**Overview of lattice parameter a, band gap and density in crystals of space group P6_222**

This table collects calculated lattice parameter a, band gap and density for 6 crystals of space group P6_222, obtained with vdW-DF-cx in SIESTA 5.4.2.

| crystal | a (Å) | band gap (eV) | density (g/cm³) |
|---|---|---|---|
| TiO2 | 5.659 | 3.48 | 2.28 |
| SiO2 | 5.082 | 5.55 | 2.40 |
| SnO2 | 5.903 | 1.64 | 3.70 |
| VSi2 | 4.555 | 0.00 | 4.66 |
| CrSi2 | 4.398 | 0.35 | 5.06 |
| TaGe2 | 4.981 | 0.00 | 11.14 |

The mean band gap is 3.56 eV among the 3 crystals that contain oxygen and 0.12 eV among the others. As a tendency, density and band gap move in opposite directions across these crystals. Compare SiO2 and TiO2: the density is 2.40 g/cm³ for SiO2 and 2.28 g/cm³ for TiO2, yet the band gap of SiO2, 5.55 eV, is larger than that of TiO2, 3.48 eV.